The work function and mean nearest-neighbour distance of 19 films that contain titanium were calculated with PBE, using CP2K 2026.2, and are collected in the table.

\begin{tabular}{lrrrr}
\hline
crystal & crystal structure & film & work function (eV) & mean nearest-neighbour distance (Å) \\
\hline
Zr2TiNbSi4(100) & – & 8 Å, Nb at the surface & 3.9 & 2.52 \\
TiN(001) & rock salt & 10.5 Å & 3.0 & 2.08 \\
TiIrSi2(001) & P2\_1/m & 12.0 Å & 5.0 & 2.43 \\
Ti3Si2C(100) & – & 10 Å, C at the surface & 2.7 & 2.24 \\
TiSe(001) & Pnma & 12.3 Å & 4.0 & 2.54 \\
TiNiSi2(100) & – & 8 Å, Ti at the surface & 4.4 & 2.40 \\
HfTi2N3(001) & Immm & 9.2 Å & 3.2 & 2.10 \\
TiRh2W(110) & P4/mmm & 7.9 Å & 4.2 & 2.59 \\
HfTiV2S4(010) & – & 12 Å, Hf at the surface & 3.6 & 2.37 \\
TiSi2(010) & Immm & 11.9 Å & 4.4 & 2.62 \\
ZrTiSi2(100) & – & 7 Å, Ti at the surface & 3.7 & 2.51 \\
ZrTiN2(110) & P4/mmm & 8.9 Å & 2.3 & 2.13 \\
Ti2N(001) & rutile & 7.5 Å & 2.9 & 2.01 \\
LuTiN2(110) & P4/mmm & 8.9 Å & 2.2 & 2.16 \\
TiTaRu2(110) & P4/mmm & 8.8 Å & 4.6 & 2.63 \\
HfTiN2(110) & P4/mmm & 10.9 Å & 2.5 & 2.15 \\
TiW2(001) & Fmmm & 6.7 Å & 5.2 & 2.71 \\
TiSiGe(001) & C2/c & 8.7 Å & 3.9 & 2.54 \\
TiV2W(110) & Heusler & 6.5 Å & 4.6 & 2.60 \\
\hline
\end{tabular}

The work function and the mean nearest-neighbour distance tend to rise together. The tendency does not hold for TiIrSi2(001) and TiRh2W(110). Although TiIrSi2(001) has the larger work function of the two (5.0 eV, 4.2 eV), its mean nearest-neighbour distance of 2.43 Å is smaller than the 2.59 Å of TiRh2W(110). Likewise, TiN(001) and LuTiN2(110) do not follow the pattern. TiN(001) has the larger work function, 3.0 eV against 2.2 eV. Its mean nearest-neighbour distance, however, is smaller than the one obtained for LuTiN2(110): 2.08 Å compared with 2.16 Å.